Crystals that contain beryllium: volume per atom, refractive index, static permittivity and birefringence

This table summarizes calculated values of volume per atom, refractive index, static permittivity and birefringence for 8 crystals that contain beryllium. Each value comes from PBE, as implemented in Quantum ESPRESSO.

```
crystal,volume per atom (Å³),long-wavelength refractive index,static relative permittivity,"birefringence, extraordinary less ordinary index"
BeS (zinc blende),14.489,2.3,7.3,0.0000
ZnBeO2 (P3m1),9.548,2.0,10.3,0.0558
ZnBeS2 (P-4m2),17.156,2.4,8.5,0.0287
BeSe (wurtzite),17.366,2.5,7.7,0.0312
BeSe (zinc blende),17.305,2.5,7.8,0.0000
Be2SeS (P-4m2),15.871,2.4,7.6,0.0000
BeSe (P4_2/mnm),18.191,2.4,7.6,-0.0303
BeF2 (P3_121),12.116,1.3,3.4,0.0030
```

A higher refractive index generally goes along with a larger volume per atom in this set. Not every pair follows this pattern. Although BeSe (zinc blende) has a higher refractive index than BeSe (P4_2/mnm), 2.5 versus 2.4, its volume per atom of 17.305 Å³ is smaller than that of BeSe (P4_2/mnm), which is 18.191 Å³. The 4 crystals that contain selenium have a mean volume per atom of 17.183 Å³, compared with 13.327 Å³ for the rest. The largest volume per atom in the table belongs to BeSe (P4_2/mnm) (18.191 Å³), and the smallest to ZnBeO2 (9.548 Å³).